Listed below are the formation energy, density and mean nearest-neighbour distance of 10 crystals of space group Cm, as obtained from calculations at the PBE level with VASP.

```json
[
  {"crystal": "Mg10Al3In", "formation energy (eV/atom)": -0.011, "density (g/cm³)": 2.371, "mean nearest-neighbour distance (Å)": 2.8995},
  {"crystal": "Na2BiSbTeS3", "formation energy (eV/atom)": -0.620, "density (g/cm³)": 4.774, "mean nearest-neighbour distance (Å)": 2.8277},
  {"crystal": "TaAl6Cu2Mo2", "formation energy (eV/atom)": -0.157, "density (g/cm³)": 6.645, "mean nearest-neighbour distance (Å)": 2.6239},
  {"crystal": "Ga4Sb3As", "formation energy (eV/atom)": -0.173, "density (g/cm³)": 5.249, "mean nearest-neighbour distance (Å)": 2.5978},
  {"crystal": "Al12SbAs2P9", "formation energy (eV/atom)": -0.543, "density (g/cm³)": 2.753, "mean nearest-neighbour distance (Å)": 2.4011},
  {"crystal": "FeCoNi2Si8", "formation energy (eV/atom)": -0.412, "density (g/cm³)": 4.854, "mean nearest-neighbour distance (Å)": 2.3100},
  {"crystal": "In6AsN5", "formation energy (eV/atom)": 0.154, "density (g/cm³)": 6.434, "mean nearest-neighbour distance (Å)": 2.2241},
  {"crystal": "TiNb5C5", "formation energy (eV/atom)": -0.750, "density (g/cm³)": 7.164, "mean nearest-neighbour distance (Å)": 2.1325},
  {"crystal": "MgZn2CdO4", "formation energy (eV/atom)": -1.609, "density (g/cm³)": 5.126, "mean nearest-neighbour distance (Å)": 2.0213},
  {"crystal": "Si3GeC4", "formation energy (eV/atom)": 0.422, "density (g/cm³)": 3.743, "mean nearest-neighbour distance (Å)": 1.8039}
]
```

Within this set, the density offers no reliable guide to the formation energy. With a formation energy of 0.422 eV/atom, Si3GeC4 stands at the top of the set. MgZn2CdO4 stands at the bottom, with -1.609 eV/atom.